# Table of elastic constant C33, mean nearest-neighbour distance and elastic constant C13 for crystals of space group R3m

The table holds elastic constant C33, mean nearest-neighbour distance and elastic constant C13 for 7 crystals of space group R3m. The values come from PET-OMat-S calculations run in UPET.

```
crystal       C33 (GPa)  mean nearest-neighbour distance (Å)  C13 (GPa)
TiWMoC2          384.84                                 2.12     176.52
ZnInAsSe          93.60                                 2.53      28.31
MgZnTeSe          74.82                                 2.57      23.27
Al3Ga2Sb4P       105.91                                 2.59      26.14
ZnPb3Se3S         55.05                                 2.60      21.07
Zn2Hg6Te6SeS      66.38                                 2.65      22.26
CuSbTe2           64.32                                 2.70      31.84
```

Of all entries, CuSbTe2 has the largest mean nearest-neighbour distance, at 2.70 Å, and TiWMoC2 the smallest, at 2.12 Å. The tendency is clear but not strict: a larger mean nearest-neighbour distance usually means a lower elastic constant C33. Al3Ga2Sb4P and ZnInAsSe do not fit. The mean nearest-neighbour distance is larger for Al3Ga2Sb4P (2.59 Å against 2.53 Å), while the elastic constant C33 of Al3Ga2Sb4P is higher (105.91 GPa against 93.60 GPa).